### Effective electron mass and minimum direct gap of crystals that contain lithium

Using VASP 6.6.1 with PBEsol, the effective electron mass and minimum direct gap were calculated for 7 crystals that contain lithium. The table shows the results.

```
crystal              electron mass (mₑ)  minimum direct gap (eV)
Li3InF6 (Fm-3m)                     0.7                     4.95
Li2Si2O5 (I4_1/a)                   0.7                     4.34
Li3AsO4 (Pmn2_1)                    0.6                     4.37
LiSbS3 (R3c)                        0.5                     0.69
Li2WGeO6 (P4/m)                     0.4                     2.26
Rb2Li2Br2O (I4/mmm)                 0.4                     2.10
SrLi4N2 (I4_1/amd)                  0.3                     1.24
```

A larger minimum direct gap mostly goes with a larger effective electron mass in this table. Against this tendency, Li2WGeO6 has a larger minimum direct gap than LiSbS3 (2.26 eV against 0.69 eV) and still a smaller effective electron mass (0.4 mₑ against 0.5 mₑ).